## Table of band gap and lattice parameter a: crystals of space group P6/mmm that contain zinc

We calculated the band gap and lattice parameter a of 6 crystals of space group P6/mmm that contain zinc with PBE+D3(BJ), using VASP. The results are collected in the table.

\begin{tabular}{lrr}
\hline
crystal & band gap (eV) & a (Å) \\
\hline
LiZn2 & 0.000 & 4.3269 \\
NaZn2 & 0.000 & 4.6327 \\
Cs2Zn3N2O & 0.000 & 6.2237 \\
Cs2Zn3SN2 & 0.402 & 6.2646 \\
Cs2Zn3SeN2 & 0.444 & 6.2977 \\
Cs2Zn3TeN2 & 0.533 & 6.3671 \\
\hline
\end{tabular}

Going down a group in the series Cs2Zn3SN2 0.402 eV, Cs2Zn3SeN2 0.444 eV, Cs2Zn3TeN2 0.533 eV, the band gap increases at every step. Crystals with a larger band gap mostly have a larger lattice parameter a as well.

It should be remembered that not all of these crystals need be makeable. The calculations do not decide this, and some exist only on paper.